### Exercise: shear modulus, volume per atom and lattice parameter c across crystals of space group P-4m2 that contain germanium

In this exercise we work with 7 crystals of space group P-4m2 that contain germanium, whose shear modulus, volume per atom and lattice parameter c were computed at the PBE level in CP2K 2026.2.

\begin{tabular}{lrrr}
\hline
crystal & shear modulus (GPa) & volume per atom (Å³) & c (Å) \\
\hline
GePb2C & 14 & 25.91 & 6.145 \\
Ge3Sn & 33 & 27.04 & 6.019 \\
GeSn2C & 38 & 22.94 & 5.771 \\
SiGe3 & 51 & 23.00 & 5.684 \\
Si3Ge & 59 & 21.20 & 5.534 \\
Ge3C & 62 & 17.76 & 5.301 \\
GeSiC2 & 168 & 11.35 & 4.489 \\
\hline
\end{tabular}

At the top of the range stands GeSiC2, with a shear modulus of 168 GPa. At the bottom stands GePb2C, with 14 GPa. Sorting the crystals by lattice parameter c gives exactly the reverse of their order by shear modulus, without exception. Splitting the table helps. For the 3 crystals that contain silicon, the mean shear modulus is 93 GPa, and for the remaining ones it is 37 GPa.